The table below lists the Fermi velocity, formation energy, lattice parameter a and maximum atomic spin moment of 6 crystals of space group P-6m2 that contain nickel, all calculated with PBEsol in GPAW.

```
crystal	mean Fermi velocity (×10⁵ m/s)	formation energy (eV/atom)	a (Å)	max. spin moment of an atom (μB)
Co2NiRu	2.89	0.117	2.55	1.344
Co2NiIr	2.70	0.080	2.59	1.751
Ni3Cu	2.13	0.037	2.46	0.695
CoNiRu2	3.48	0.136	2.61	0.989
Co2NiCu	3.27	0.076	2.47	1.670
FeCo2Ni	2.53	0.043	2.46	2.204
```

The highest Fermi velocity in the table belongs to CoNiRu2, at 3.48 ×10⁵ m/s, and the lowest Fermi velocity to Ni3Cu, at 2.13 ×10⁵ m/s. Sorting the table by formation energy reveals a broad trend: crystals with a higher formation energy mostly have a higher Fermi velocity too. One pair that goes against it is Co2NiRu and Co2NiCu. Although Co2NiRu has the higher formation energy, 0.117 eV/atom compared with 0.076 eV/atom, its Fermi velocity of 2.89 ×10⁵ m/s is lower than the 3.27 ×10⁵ m/s of Co2NiCu.